# Films that contain oxygen: minimum direct gap and ionisation energy

Here we look at 8 films that contain oxygen. The table shows their minimum direct gap and ionisation energy. We calculated these values with TM, using VASP 6.6.1. The structures used here were not relaxed with the same method. They were relaxed beforehand with HSE06.

<table>
<tr><th>crystal</th><th>crystal structure</th><th>film</th><th>minimum direct gap (eV)</th><th>ionisation energy (eV)</th></tr>
<tr><td>Ga2O3(010)</td><td>Pbcn</td><td>7.5 Å</td><td>1.2</td><td>6.59</td></tr>
<tr><td>CaSnO3(10-11)</td><td>R-3</td><td>9.1 Å</td><td>2.2</td><td>5.03</td></tr>
<tr><td>GaBiTeO6(11-20)</td><td>P312</td><td>5.2 Å</td><td>2.6</td><td>7.23</td></tr>
<tr><td>HfO2(110)</td><td>P2_1/c</td><td>10.8 Å</td><td>2.8</td><td>5.90</td></tr>
<tr><td>NbGaO4(001)</td><td>P2/c</td><td>12.4 Å</td><td>2.9</td><td>6.85</td></tr>
<tr><td>ZnSiO3(11-20)</td><td>R-3</td><td>9.5 Å</td><td>3.0</td><td>7.12</td></tr>
<tr><td>ScZrTaO6(100)</td><td>P4_2nm</td><td>4.8 Å</td><td>4.0</td><td>7.68</td></tr>
<tr><td>SrTa2O6(11-20)</td><td>P-31m</td><td>10.6 Å</td><td>4.2</td><td>7.55</td></tr>
</table>

Which crystal has the largest minimum direct gap? The answer is SrTa2O6(11-20), with 4.2 eV. The smallest minimum direct gap is found for Ga2O3(010), with 1.2 eV. There is a tendency in the table. Crystals with a larger minimum direct gap generally show a higher ionisation energy. It holds for most crystals, but not necessarily for all. Here is one exception. The minimum direct gap of NbGaO4(001) is 2.9 eV, and that of GaBiTeO6(11-20) is 2.6 eV. So NbGaO4(001) has the larger minimum direct gap. But the ionisation energy of NbGaO4(001) is lower: 6.85 eV, compared with 7.23 eV for GaBiTeO6(11-20).